For 12 crystals that contain platinum, the table gives the formation energy, density of states near the Fermi level and volume per atom as calculated with LDA in GPAW.

```json
[
  {"crystal": "MnFePt", "structure": "P3m1", "formation energy (eV/atom)": 0.0130, "DOS within 0.2 eV of the Fermi level (states/eV per atom)": 1.27, "volume per atom (Å³)": 11.695},
  {"crystal": "Ni4PtGe3", "structure": "Pm", "formation energy (eV/atom)": -0.2927, "DOS within 0.2 eV of the Fermi level (states/eV per atom)": 0.49, "volume per atom (Å³)": 12.443},
  {"crystal": "Al3NiPtIr", "structure": "P4mm", "formation energy (eV/atom)": -0.8465, "DOS within 0.2 eV of the Fermi level (states/eV per atom)": 0.31, "volume per atom (Å³)": 12.872},
  {"crystal": "FePt", "structure": "CsCl type", "formation energy (eV/atom)": 0.0628, "DOS within 0.2 eV of the Fermi level (states/eV per atom)": 1.48, "volume per atom (Å³)": 13.235},
  {"crystal": "AlCuPt2", "structure": "P4/mmm", "formation energy (eV/atom)": -0.7097, "DOS within 0.2 eV of the Fermi level (states/eV per atom)": 0.18, "volume per atom (Å³)": 13.317},
  {"crystal": "Ti2PtIrSi4", "structure": "Pm", "formation energy (eV/atom)": -0.6391, "DOS within 0.2 eV of the Fermi level (states/eV per atom)": 0.43, "volume per atom (Å³)": 13.775},
  {"crystal": "PtMo3", "structure": "Cu3Au type", "formation energy (eV/atom)": -0.1191, "DOS within 0.2 eV of the Fermi level (states/eV per atom)": 0.83, "volume per atom (Å³)": 14.784},
  {"crystal": "PdPt3Si3Ge", "structure": "Pm", "formation energy (eV/atom)": -0.6473, "DOS within 0.2 eV of the Fermi level (states/eV per atom)": 0.23, "volume per atom (Å³)": 14.866},
  {"crystal": "Pt4Si3Ge", "structure": "Pm", "formation energy (eV/atom)": -0.6618, "DOS within 0.2 eV of the Fermi level (states/eV per atom)": 0.23, "volume per atom (Å³)": 14.970},
  {"crystal": "AuPt3", "structure": "Cu3Au type", "formation energy (eV/atom)": 0.0725, "DOS within 0.2 eV of the Fermi level (states/eV per atom)": 1.03, "volume per atom (Å³)": 15.230},
  {"crystal": "PtGe", "structure": "Pnma", "formation energy (eV/atom)": -0.5113, "DOS within 0.2 eV of the Fermi level (states/eV per atom)": 0.24, "volume per atom (Å³)": 15.815},
  {"crystal": "PtTeS", "structure": "P-6m2", "formation energy (eV/atom)": -0.0561, "DOS within 0.2 eV of the Fermi level (states/eV per atom)": 0.54, "volume per atom (Å³)": 20.121}
]
```

A higher formation energy is, for the most part, accompanied by a higher density of states near the Fermi level. PdPt3Si3Ge and Al3NiPtIr go against this tendency: PdPt3Si3Ge has the higher formation energy of the two (-0.6473 eV/atom against -0.8465 eV/atom), yet its density of states near the Fermi level, 0.23 states/eV per atom, is lower than that of Al3NiPtIr, 0.31 states/eV per atom. A mean density of states near the Fermi level of 0.30 states/eV per atom is found for the 4 crystals that contain germanium, compared with 0.76 states/eV per atom for the rest. No crystal here exceeds FePt in density of states near the Fermi level, and none falls below AlCuPt2.